We calculated density, mean nearest-neighbour distance and formation energy for 9 crystals of two elements. The method was PBEsol and the program was the unnamed code. The results are collected in the table below.

```
crystal  structure  density (g/cm³)  mean nearest-neighbour distance (Å)  formation energy (eV/atom)
SiO2      P4_12_12            2.247                               1.6188                      -2.853
VSi2        P6_222            4.765                               2.4707                      -0.594
Ru2Si         Pnma            9.909                               2.4360                      -0.430
AgAu3         C2/m           17.167                               2.8698                      -0.037
WMo3        P4/mmm           12.702                               2.7156                      -0.007
AsP            R3m            4.801                               2.4272                       0.028
Sn4Pb        I-4m2            6.248                               2.8557                       0.082
GeSe     CsCl type            6.419                               2.9424                       0.083
SiPb9          R3m            8.095                               2.8949                       0.368
```

GeSe has the largest mean nearest-neighbour distance in the table, 2.9424 Å. At the other end, SiO2 has the smallest mean nearest-neighbour distance, 1.6188 Å. Compare the columns for mean nearest-neighbour distance and formation energy. Where the mean nearest-neighbour distance is larger, the formation energy is mostly higher too. VSi2 and AsP go against this tendency. VSi2 has the larger mean nearest-neighbour distance of the two (2.4707 Å and 2.4272 Å), but its formation energy of -0.594 eV/atom is lower than that of AsP, which is 0.028 eV/atom.